Table of densities of states near the Fermi level for crystals that contain germanium

What follows is a table of densities of states near the Fermi level for 10 crystals that contain germanium, computed with VASP at the r2SCAN level. The crystal structures used here had already been relaxed with LDA before these calculations were run. The column with the mean atomic mass is taken from the formula of each crystal rather than from the calculations.

| crystal | structure | mean atomic mass (u) | DOS within 0.2 eV of the Fermi level (states/eV per atom) |
|---|---|---|---|
| GeSn5Pb4 | Imm2 | 149.5 | 0.11 |
| PtGe | P2_13 | 133.9 | 0.30 |
| Ta2GeSnC2 | P3m1 | 96.2 | 0.47 |
| GaGeSbSe4 | I-4m2 | 82.9 | 0.25 |
| SiGe2Sn | P2 | 73.0 | 0.37 |
| WMoSi3Ge | P4mm | 72.8 | 0.07 |
| Mn2Co4GeSb | R-3m | 67.5 | 0.22 |
| NiPdSiGe | Pm | 66.5 | 0.24 |
| Ti4Si3Ge | Cmmm | 43.5 | 0.49 |
| Si3GeSnC3 | Pm | 39.0 | 0.07 |

Although the mean atomic mass of SiGe2Sn is close to that of WMoSi3Ge, at 73.0 u compared with 72.8 u, the two crystals have clearly different densities of states near the Fermi level, 0.37 states/eV per atom for SiGe2Sn and 0.07 states/eV per atom for WMoSi3Ge. In this table, the mean atomic mass and the density of states near the Fermi level show no clear relation to each other.